Calculated formation energy and maximum zone-centre phonon frequency without LO shift for crystals that contain lanthanum

Here are 14 crystals that contain lanthanum. The columns show formation energy and maximum zone-centre phonon frequency without LO shift. These are calculated values. The method is MACE-MPA-0, and the program is MACE 0.3.16.

```json
[
  {"crystal": "LaScO3", "structure": "P2/m", "formation energy (eV/atom)": -3.516, "max. phonon at Γ, no LO shift (cm⁻¹)": 551.37},
  {"crystal": "La2LuAlO6", "structure": "P-6m2", "formation energy (eV/atom)": -3.470, "max. phonon at Γ, no LO shift (cm⁻¹)": 817.45},
  {"crystal": "La2YTi3O9", "structure": "P4/mmm", "formation energy (eV/atom)": -3.274, "max. phonon at Γ, no LO shift (cm⁻¹)": 634.99},
  {"crystal": "BaLa2HfO6", "structure": "R32", "formation energy (eV/atom)": -3.154, "max. phonon at Γ, no LO shift (cm⁻¹)": 665.72},
  {"crystal": "LaScIn2O6", "structure": "P-6m2", "formation energy (eV/atom)": -2.440, "max. phonon at Γ, no LO shift (cm⁻¹)": 577.20},
  {"crystal": "KLaTiBiO6", "structure": "F-43m", "formation energy (eV/atom)": -2.363, "max. phonon at Γ, no LO shift (cm⁻¹)": 744.83},
  {"crystal": "LaTaPb2O6", "structure": "P4/mmm", "formation energy (eV/atom)": -2.155, "max. phonon at Γ, no LO shift (cm⁻¹)": 795.73},
  {"crystal": "Ba2LaAu3O6", "structure": "P4/mmm", "formation energy (eV/atom)": -1.687, "max. phonon at Γ, no LO shift (cm⁻¹)": 565.37},
  {"crystal": "LaLuMgSe4", "structure": "I4mm", "formation energy (eV/atom)": -1.399, "max. phonon at Γ, no LO shift (cm⁻¹)": 381.63},
  {"crystal": "La3MgO", "structure": "Pm-3m", "formation energy (eV/atom)": -1.245, "max. phonon at Γ, no LO shift (cm⁻¹)": 214.87},
  {"crystal": "La2HfTe2N2", "structure": "P-6m2", "formation energy (eV/atom)": -1.051, "max. phonon at Γ, no LO shift (cm⁻¹)": 479.22},
  {"crystal": "LaBi2", "structure": "Cmmm", "formation energy (eV/atom)": -0.749, "max. phonon at Γ, no LO shift (cm⁻¹)": 105.31},
  {"crystal": "La2AlGa3Ni2", "structure": "Cmmm", "formation energy (eV/atom)": -0.644, "max. phonon at Γ, no LO shift (cm⁻¹)": 299.57},
  {"crystal": "LaInRh2Pb", "structure": "I4mm", "formation energy (eV/atom)": -0.417, "max. phonon at Γ, no LO shift (cm⁻¹)": 192.36}
]
```

A higher maximum zone-centre phonon frequency without LO shift mostly goes with a lower formation energy. The link is not strict. LaTaPb2O6 and LaScO3 break this trend. LaTaPb2O6 has the higher maximum zone-centre phonon frequency without LO shift of the two, 795.73 cm⁻¹ against 551.37 cm⁻¹. Yet its formation energy is higher: -2.155 eV/atom against -3.516 eV/atom. Averages help here. The 9 crystals that contain oxygen reach a mean formation energy of -2.589 eV/atom. The rest give a mean of -0.852 eV/atom. Among these crystals, LaInRh2Pb has the highest formation energy. LaScO3 has the lowest one.